The mean nearest-neighbour distance and density given here for 9 crystals of three elements are calculated values (PET-OMAD-S+D3(BJ), UPET). Values of the mean atomic mass were obtained from the formula, not from the calculations.

<table>
<tr><th>crystal</th><th>structure</th><th>mean nearest-neighbour distance (Å)</th><th>mean atomic mass (u)</th><th>density (g/cm³)</th></tr>
<tr><td>Mo2TeSe3</td><td>P3m1</td><td>2.5366</td><td>92.7</td><td>7.84</td></tr>
<tr><td>MgHfS3</td><td>P4mm</td><td>2.4165</td><td>59.8</td><td>4.17</td></tr>
<tr><td>AlB3Sb4</td><td>P-43m</td><td>2.3283</td><td>68.3</td><td>5.68</td></tr>
<tr><td>ZnGa2S4</td><td>P-42m</td><td>2.2794</td><td>47.6</td><td>4.05</td></tr>
<tr><td>YSc4N5</td><td>Immm</td><td>2.2171</td><td>33.9</td><td>4.89</td></tr>
<tr><td>B3Sb2As</td><td>P3m1</td><td>2.1440</td><td>58.5</td><td>6.08</td></tr>
<tr><td>ScAlN2</td><td>R-3m</td><td>2.0926</td><td>25.0</td><td>4.37</td></tr>
<tr><td>Al4B3P7</td><td>Cm</td><td>2.0864</td><td>25.5</td><td>2.69</td></tr>
<tr><td>Hf2GeN4</td><td>P2_1/m</td><td>1.9349</td><td>69.4</td><td>8.11</td></tr>
</table>

- Hf2GeN4 has the highest density of all entries, 8.11 g/cm³, while Al4B3P7 has the lowest density, 2.69 g/cm³.
- With some exceptions, the crystals with a higher mean atomic mass are also those with a higher density.
- MgHfS3 and YSc4N5 do not follow this trend. MgHfS3 has the higher mean atomic mass (59.8 u against 33.9 u), but its density is lower (4.17 g/cm³ against 4.89 g/cm³).
- Since density is mean atomic mass over volume per atom, MgHfS3 is less dense than YSc4N5 despite its heavier atoms: they take up more room (23.8 Å³ against 11.5 Å³).
- Although the mean atomic mass of AlB3Sb4 (68.3 u) is close to that of Hf2GeN4 (69.4 u), their density differs markedly: 5.68 g/cm³ against 8.11 g/cm³.